**Films that contain zinc compared by mean nearest-neighbour distance and surface energy**

This table gives mean nearest-neighbour distance and surface energy for 14 films that contain zinc. None of these values are measured. They come from MACE-MPA-0 calculations carried out in MACE.

```
crystal          crystal structure    film  mean nearest-neighbour distance (Å)  surface energy (J/m²)
ZnHg2Te3(010)                 Imm2  13.7 Å                                 2.74                  0.093
ZnCdTe2(11-20)                 R3m   4.5 Å                                 2.67                  0.137
ZnTe(110)              zinc blende   8.7 Å                                 2.64                  0.196
ZnNiS4(010)                 P2_1/c   5.7 Å                                 2.20                  0.216
CdZnS2(11-20)                  R3m   5.9 Å                                 2.37                  0.370
Zn2CdO3(110)                I4/mmm   4.5 Å                                 2.15                  0.421
ZnAs(001)                     Pbca  11.5 Å                                 2.46                  0.452
SrZn2Sb2(11-20)              P-3m1   6.7 Å                                 2.81                  0.467
Mg2Zn(001)                    C2/m  21.3 Å                                 2.80                  0.681
Zn3CdO4(010)                    Cm   6.6 Å                                 1.97                  0.751
ZnO(110)                 rock salt   6.0 Å                                 2.04                  1.344
ZnPt(110)                   P4/mmm   6.1 Å                                 2.66                  1.474
ZrHfZn(110)                   I4mm   4.5 Å                                 2.87                  1.502
ZnSiN2(11-20)                 R-3m   7.1 Å                                 1.92                  1.537
```

Looking at the surface energy column, the largest value is 1.537 J/m² for ZnSiN2(11-20) and the smallest is 0.093 J/m² for ZnHg2Te3(010). In this table there is no clear relation between the surface energy and the mean nearest-neighbour distance. The 3 crystals that contain tellurium have a mean surface energy of 0.142 J/m², compared with 0.838 J/m² for the others.